## Calculated maximum zone-centre phonon frequency without LO shift, minimum optical phonon frequency and density for crystals of four elements

The table lists maximum zone-centre phonon frequency without LO shift, minimum optical phonon frequency and density for 16 crystals of four elements, all calculated with SevenNet-l3i5 in SevenNet.

\begin{tabular}{lrrrr}
\hline
crystal & structure & max. phonon at Γ, no LO shift (cm⁻¹) & min. optical phonon at Γ (cm⁻¹) & density (g/cm³) \\
\hline
Sr2BiSbO6 & C2/m & 658.40 & 74 & 6.539 \\
NiPd2Pt2Ge & Pmmm & 253.00 & 73 & 12.242 \\
InBSbP & Pmm2 & 704.21 & 69 & 5.533 \\
Ba2SrNb3O9 & Cmmm & 545.29 & 59 & 6.151 \\
SrZr2PbO6 & Pmm2 & 704.91 & 58 & 6.311 \\
ScInCu2O4 & C2/m & 651.72 & 57 & 5.346 \\
NiCu2PdSn4 & P-3m1 & 228.91 & 56 & 8.376 \\
Li3NbTe3S & R3m & 444.04 & 34 & 3.357 \\
SnPb4SeS4 & R3m & 237.39 & -30 & 7.037 \\
TiTaAl5Co & P4/mmm & 352.23 & -36 & 5.772 \\
ZrHf2SnO8 & P-4m2 & 663.61 & -47 & 8.267 \\
Ti6TaNbSi8 & Pmm2 & 346.47 & -50 & 5.397 \\
ScInCd3O6 & R3m & 560.84 & -50 & 5.876 \\
Sr2HfSnO6 & I4/m & 775.42 & -85 & 6.818 \\
Ba2TiSnO6 & Pmm2 & 652.70 & -233 & 6.354 \\
Ti3SiCN3 & P4mm & 764.16 & -309 & 5.007 \\
\hline
\end{tabular}

Across these crystals, the density showed no clear dependence on the minimum optical phonon frequency. Although Sr2BiSbO6 and NiPd2Pt2Ge were close in minimum optical phonon frequency (74 cm⁻¹, 73 cm⁻¹), their density was not: 6.539 g/cm³ for Sr2BiSbO6, 12.242 g/cm³ for NiPd2Pt2Ge. Negative values in the phonon table stood for imaginary frequencies. Where they appeared, the structure was not stable in the form given.